We calculated minimum direct gaps for 14 crystals that contain bismuth. The method was HSE06@PBE. The program was GPAW. The results are listed below. The structures used here come from an earlier relaxation with PBE. The mean atomic mass follows directly from the formula of each crystal.

| crystal | mean atomic mass (u) | minimum direct gap (eV) |
|---|---|---|
| BiSbAs2O10 (P-1) | 46 | 2.425 |
| Na2BiSbO6 (R3) | 47 | 2.995 |
| YGa2BiO6 (R3) | 53 | 4.420 |
| KTaAlBiO6 (P4mm) | 55 | 4.645 |
| RbZr2BiO6 (P4/mmm) | 57 | 4.046 |
| LiBiO2 (R-3m) | 62 | 2.483 |
| Ca4BiSbO (I4mm) | 72 | 2.030 |
| TaBiO4 (P-4m2) | 76 | 2.744 |
| Sr6BiPN2 (Fm-3m) | 79 | 1.381 |
| Cs2Mg2BiSb (P4mm) | 108 | 1.306 |
| BiSb3Te4S2 (Cm) | 115 | 0.687 |
| BaSrMg4Bi4 (P-3m1) | 116 | 1.002 |
| Cs2TlBiBr6 (Fm-3m) | 116 | 2.246 |
| Cs4NbBiI12 (R-3m) | 131 | 1.396 |

The minimum direct gap ranges from 0.687 eV for BiSb3Te4S2 to 4.645 eV for KTaAlBiO6. The mean atomic masses mostly run against the minimum direct gaps. A crystal with a larger minimum direct gap usually has a lower mean atomic mass. Compare RbZr2BiO6 with BiSbAs2O10. The minimum direct gap of RbZr2BiO6, 4.046 eV, is larger than the 2.425 eV of BiSbAs2O10. The mean atomic mass of RbZr2BiO6, 57 u, is higher than the 46 u of BiSbAs2O10. This goes against the tendency. The tendency also fails for Cs2TlBiBr6 and Sr6BiPN2. Cs2TlBiBr6 has the larger minimum direct gap of the two, with 2.246 eV compared to 1.381 eV. Its mean atomic mass of 116 u is nevertheless higher than the 79 u of Sr6BiPN2. Sr6BiPN2 and Cs4NbBiI12 have nearly the same minimum direct gap, 1.381 eV and 1.396 eV. Their mean atomic masses differ clearly, at 79 u and 131 u.